# Crystals of two elements: calculated minimum direct gaps

Using the unnamed code, I obtained the minimum direct gaps of 15 crystals of two elements at the HISS level. These calculated values are listed in the table. All calculations start from structures that I relaxed previously with r2SCAN. Unlike the other columns, the mean atomic mass is not a result of the calculations but is fixed by the formula.

```
crystal     structure  mean atomic mass (u)  minimum direct gap (eV)
HfO2             Pbca                 70.16                     6.91
ZrO2             Pbca                 41.07                     6.31
La2O3            R-3c                 65.16                     6.16
La2O3           P-3m1                 65.16                     6.06
La2O3             R-3                 65.16                     5.87
ZnO         rock salt                 40.69                     5.11
AlP       zinc blende                 28.98                     4.75
V2O5             Pmmn                 25.98                     4.51
BP           wurtzite                 20.89                     4.07
ZnS         rock salt                 48.72                     3.98
Mg2C     antifluorite                 20.21                     2.87
Cu2O            Pn-3m                 47.70                     2.85
Ag2S3            Fdd2                 62.38                     2.48
AuO            P2_1/c                106.48                     1.82
SiGe             R-3m                 50.36                     1.51
```

I find the largest minimum direct gap for HfO2 (6.91 eV) and the smallest minimum direct gap for SiGe (1.51 eV). Knowing the minimum direct gap of a crystal here gives no clear indication of its mean atomic mass. The 3 crystals that contain lanthanum have a mean minimum direct gap of 6.03 eV, compared with 3.93 eV for the remaining ones.